Calculated values of Fermi velocity and formation energy: crystals that contain silicon

This entry collects Fermi velocity and formation energy for 11 crystals that contain silicon. The values come from PBE calculations carried out in VASP. The mean atomic mass given for each crystal follows from its formula alone.

| crystal | structure | mean atomic mass (u) | mean Fermi velocity (×10⁵ m/s) | formation energy (eV/atom) |
|---|---|---|---|---|
| HfCoSi | half-Heusler | 88.50 | 1.766 | -0.575 |
| VCoSi2 | Pmmm | 41.51 | 2.057 | -0.339 |
| FeSi | CsCl type | 41.97 | 2.265 | -0.492 |
| HfSiGe2 | P-4m2 | 87.96 | 3.179 | 0.378 |
| CdSiAs2 | R3m | 72.58 | 3.675 | 0.043 |
| NbWSiC | R3m | 79.21 | 3.927 | -0.175 |
| NbNiSi2 | I-4m2 | 51.94 | 4.171 | -0.409 |
| W2SiC | P-6m2 | 101.94 | 4.786 | 0.000 |
| CrSi2 | fluorite | 36.06 | 4.787 | 0.176 |
| SiGe2 | I4/mmm | 57.78 | 11.159 | 0.421 |
| SiSn | I-4m2 | 73.40 | 12.018 | 0.365 |

SiSn has the highest Fermi velocity in the table, at 12.018 ×10⁵ m/s, while HfCoSi has the lowest, at 1.766 ×10⁵ m/s. On the whole, the formation energy tends to be higher where the Fermi velocity is higher. The tendency does not hold for W2SiC and HfSiGe2. Although W2SiC has a higher Fermi velocity (4.786 ×10⁵ m/s, against 3.179 ×10⁵ m/s for HfSiGe2), its formation energy of 0.000 eV/atom is lower than the 0.378 eV/atom of HfSiGe2.